This table lists mean nearest-neighbour distance, density of states near the Fermi level and density for 8 crystals that contain indium. All values were calculated with revTPSS in VASP.

| crystal | structure | mean nearest-neighbour distance (Å) | DOS within 0.2 eV of the Fermi level (states/eV per atom) | density (g/cm³) |
|---|---|---|---|---|
| In5Sb4As | R3m | 2.7769 | 0.04 | 5.6 |
| In2SbP | P3m1 | 2.6367 | 0.05 | 5.2 |
| InAuP2 | P-4m2 | 2.4517 | 0.20 | 7.1 |
| InAg7 | Fm-3m | 2.8966 | 0.20 | 10.5 |
| InCu7 | Fm-3m | 2.6065 | 0.24 | 9.3 |
| In2O | Pn-3m | 2.1843 | 0.51 | 6.4 |
| InRh | CsCl type | 2.7655 | 0.55 | 11.1 |
| InNi2 | P6_3/mmc | 2.4933 | 0.68 | 9.6 |

The density of states near the Fermi level ranges from 0.04 states/eV per atom for In5Sb4As to 0.68 states/eV per atom for InNi2. Where the density is higher, the density of states near the Fermi level is usually higher too. Compare InAg7 with In2O. The density of InAg7, 10.5 g/cm³, is higher than the 6.4 g/cm³ of In2O. The density of states near the Fermi level of InAg7, 0.20 states/eV per atom, is lower than the 0.51 states/eV per atom of In2O. This goes against the tendency.